## Calculated density and bulk modulus for crystals that contain tellurium

The following table gives density and bulk modulus for 15 crystals that contain tellurium, as calculated by VASP at the r2SCAN level.

```
crystal        structure  density (g/cm³)  bulk modulus (GPa)
ThPTe             P4/nmm            8.116                  80
Al4TeS3            Pm-3m            3.546                  71
ThBiTe            P4/nmm            9.978                  70
Hg4TeSe3            Cmmm            9.728                  63
AlTe           rock salt            5.161                  57
Pb4TeS3            Pm-3m            7.587                  54
Al2CuAgTe4           I-4            5.270                  52
Au2HgSiTe4         I-42m            7.602                  52
In2CuAsTe2         I-4m2            5.806                  51
In4CuAgAs2Te4       C222            5.789                  49
CdTe              P3_121            6.335                  46
CdTe              P6_222            6.320                  43
InTe           CsCl type            7.006                  42
CdHg4Te5            Imm2            7.258                  40
HgTe            wurtzite            7.647                  40
```

No clear dependence of density on bulk modulus is apparent in these data. With bulk modulus values of 71 GPa and 70 GPa, Al4TeS3 and ThBiTe are close in bulk modulus. Their density differs clearly: 3.546 g/cm³ against 9.978 g/cm³.